**Crystals of space group P-62c: lattice parameter a, elastic constant C13 and shear modulus**

For 6 crystals of space group P-62c we ran PBEsol calculations in the unnamed code. The table shows the resulting lattice parameter a, elastic constant C13 and shear modulus.

| crystal | a (Å) | C13 (GPa) | shear modulus (GPa) |
|---|---|---|---|
| BaInBO3F2 | 5.01 | 32.73 | 30.53 |
| BaScBO3F2 | 4.97 | 35.27 | 32.20 |
| BaGaBO3F2 | 4.88 | 39.51 | 39.97 |
| BaAlBO3F2 | 4.87 | 40.03 | 40.41 |
| Ta2NbP3 | 6.15 | 130.89 | 53.94 |
| Ta2NbN3 | 5.18 | 164.38 | 190.54 |

There is no exception here: the crystals stand in the same order whether you sort by shear modulus or by elastic constant C13.